### Calculated mean nearest-neighbour distance, maximum atomic spin moment and density of crystals of space group Pm

Using VASP with PBEsol, we obtained the mean nearest-neighbour distance, maximum atomic spin moment and density of 6 crystals of space group Pm, listed below. Mean atomic masses are taken from the chemical formulas rather than from the calculations.

\begin{tabular}{lrrrr}
\hline
crystal & mean nearest-neighbour distance (Å) & max. spin moment of an atom (μB) & density (g/cm³) & mean atomic mass (u) \\
\hline
Al2Ni2Cu3Pt3 & 2.53 & 0.363 & 12.1 & 94.7 \\
HfTiNbVO8 & 1.97 & 1.561 & 6.2 & 41.5 \\
Co6NiCu & 2.43 & 1.617 & 9.4 & 59.5 \\
Fe3Co2Ni6Pt & 2.44 & 2.715 & 10.5 & 69.4 \\
FeCo2Ni3Pd2 & 2.53 & 2.774 & 10.0 & 70.3 \\
VMnSb2Br2 & 2.51 & 3.207 & 5.9 & 84.9 \\
\hline
\end{tabular}

As a general tendency, the mean nearest-neighbour distance is larger in crystals whose mean atomic mass is higher. An exception appears for VMnSb2Br2 and FeCo2Ni3Pd2, where VMnSb2Br2 has the higher mean atomic mass (84.9 u against 70.3 u) but a smaller mean nearest-neighbour distance (2.51 Å against 2.53 Å).